This memo covers 20 crystals that contain silver. Their mean nearest-neighbour distance and maximum zone-centre phonon frequency without LO shift come from MACE-MPA-0 calculations run in MACE 0.3.16 and are given in the table that follows.

```json
[
  {"crystal": "SrCdAg4O4", "structure": "C2", "mean nearest-neighbour distance (Å)": 2.1414, "max. phonon at Γ, no LO shift (cm⁻¹)": 481},
  {"crystal": "Hf2AlAgO6", "structure": "P4/mmm", "mean nearest-neighbour distance (Å)": 2.1768, "max. phonon at Γ, no LO shift (cm⁻¹)": 802},
  {"crystal": "Ba2LaAg3O7", "structure": "Pmmm", "mean nearest-neighbour distance (Å)": 2.2463, "max. phonon at Γ, no LO shift (cm⁻¹)": 596},
  {"crystal": "KAg3O2", "structure": "P-3m1", "mean nearest-neighbour distance (Å)": 2.3307, "max. phonon at Γ, no LO shift (cm⁻¹)": 508},
  {"crystal": "CoAgSi2As2", "structure": "R3m", "mean nearest-neighbour distance (Å)": 2.4558, "max. phonon at Γ, no LO shift (cm⁻¹)": 277},
  {"crystal": "Al2CuAg2Ir", "structure": "P-4m2", "mean nearest-neighbour distance (Å)": 2.5210, "max. phonon at Γ, no LO shift (cm⁻¹)": 290},
  {"crystal": "AlCo2AgTe4", "structure": "I-42m", "mean nearest-neighbour distance (Å)": 2.5797, "max. phonon at Γ, no LO shift (cm⁻¹)": 283},
  {"crystal": "Cu6AgPt", "structure": "P-6m2", "mean nearest-neighbour distance (Å)": 2.6093, "max. phonon at Γ, no LO shift (cm⁻¹)": 216},
  {"crystal": "Na3Ag3Au2Se4", "structure": "Cm", "mean nearest-neighbour distance (Å)": 2.6430, "max. phonon at Γ, no LO shift (cm⁻¹)": 252},
  {"crystal": "KAgO", "structure": "half-Heusler", "mean nearest-neighbour distance (Å)": 2.6640, "max. phonon at Γ, no LO shift (cm⁻¹)": 221},
  {"crystal": "Al2Co3Ag3", "structure": "Fmmm", "mean nearest-neighbour distance (Å)": 2.6956, "max. phonon at Γ, no LO shift (cm⁻¹)": 295},
  {"crystal": "Ag6SbPTe6", "structure": "R3m", "mean nearest-neighbour distance (Å)": 2.7545, "max. phonon at Γ, no LO shift (cm⁻¹)": 263},
  {"crystal": "TiAgPd2", "structure": "Pmmn", "mean nearest-neighbour distance (Å)": 2.7844, "max. phonon at Γ, no LO shift (cm⁻¹)": 216},
  {"crystal": "AlAg", "structure": "Fd-3m", "mean nearest-neighbour distance (Å)": 2.8171, "max. phonon at Γ, no LO shift (cm⁻¹)": 217},
  {"crystal": "TaAl3Ag2", "structure": "P4mm", "mean nearest-neighbour distance (Å)": 2.8197, "max. phonon at Γ, no LO shift (cm⁻¹)": 266},
  {"crystal": "AgInTe2", "structure": "I-42d", "mean nearest-neighbour distance (Å)": 2.8268, "max. phonon at Γ, no LO shift (cm⁻¹)": 153},
  {"crystal": "CuAg2Sn", "structure": "Pmn2_1", "mean nearest-neighbour distance (Å)": 2.8669, "max. phonon at Γ, no LO shift (cm⁻¹)": 150},
  {"crystal": "InAg3", "structure": "Cu3Au type", "mean nearest-neighbour distance (Å)": 2.9948, "max. phonon at Γ, no LO shift (cm⁻¹)": 132},
  {"crystal": "YAg2", "structure": "I4/mmm", "mean nearest-neighbour distance (Å)": 3.0518, "max. phonon at Γ, no LO shift (cm⁻¹)": 149},
  {"crystal": "Ba2AgSb", "structure": "Heusler", "mean nearest-neighbour distance (Å)": 3.6516, "max. phonon at Γ, no LO shift (cm⁻¹)": 90}
]
```

The table shows an inverse tendency between mean nearest-neighbour distance and maximum zone-centre phonon frequency without LO shift. A larger mean nearest-neighbour distance mostly comes with a lower maximum zone-centre phonon frequency without LO shift. When TaAl3Ag2 and Cu6AgPt are compared, the tendency is reversed: TaAl3Ag2 has the larger mean nearest-neighbour distance, 2.8197 Å against 2.6093 Å, yet its maximum zone-centre phonon frequency without LO shift is higher, 266 cm⁻¹ against 216 cm⁻¹. Al2Co3Ag3 and CoAgSi2As2 form a further exception. Al2Co3Ag3 has 2.6956 Å for its mean nearest-neighbour distance and CoAgSi2As2 has 2.4558 Å, so the mean nearest-neighbour distance of Al2Co3Ag3 is larger. Even so, Al2Co3Ag3 has a maximum zone-centre phonon frequency without LO shift of 295 cm⁻¹, which is higher than the 277 cm⁻¹ of CoAgSi2As2.